We calculated the density of states near the Fermi level and work function of 9 films with (010) faces with LDA, using GPAW. The results are summarized in the table. The structures used here come from an earlier relaxation with PBE.

| crystal | crystal structure | film | DOS within 0.2 eV of the Fermi level (states/eV per atom) | work function (eV) |
|---|---|---|---|---|
| Cu3AuSn4(010) | C2/m | 6.4 Å | 0.524 | 4.47 |
| HfSi(010) | Pnma | 7.6 Å | 0.491 | 3.89 |
| HfTiRe2(010) | – | 9 Å, Hf at the surface | 1.076 | 4.66 |
| Ta2NbC3(010) | Immm | 9.0 Å | 0.352 | 3.98 |
| CoWP(010) | Pnma | 7.5 Å | 0.993 | 5.10 |
| AlMo3(010) | Immm | 4.4 Å | 1.168 | 4.96 |
| TiRe(010) | – | 9 Å, Ti at the surface | 1.201 | 5.03 |
| CoNiAs2(010) | Pnnm | 12.5 Å | 0.619 | 5.14 |
| HfPtGe2(010) | Pmn2_1 | 11.7 Å | 0.558 | 4.14 |

On the whole, the density of states near the Fermi level and the work function rise together: a higher density of states near the Fermi level mostly goes with a larger work function. One exception is AlMo3(010). Its density of states near the Fermi level of 1.168 states/eV per atom is higher than the 0.619 states/eV per atom of CoNiAs2(010), but its work function, 4.96 eV, is smaller than that of CoNiAs2(010), 5.14 eV. The highest density of states near the Fermi level in the table belongs to TiRe(010), at 1.201 states/eV per atom, and the lowest to Ta2NbC3(010), at 0.352 states/eV per atom.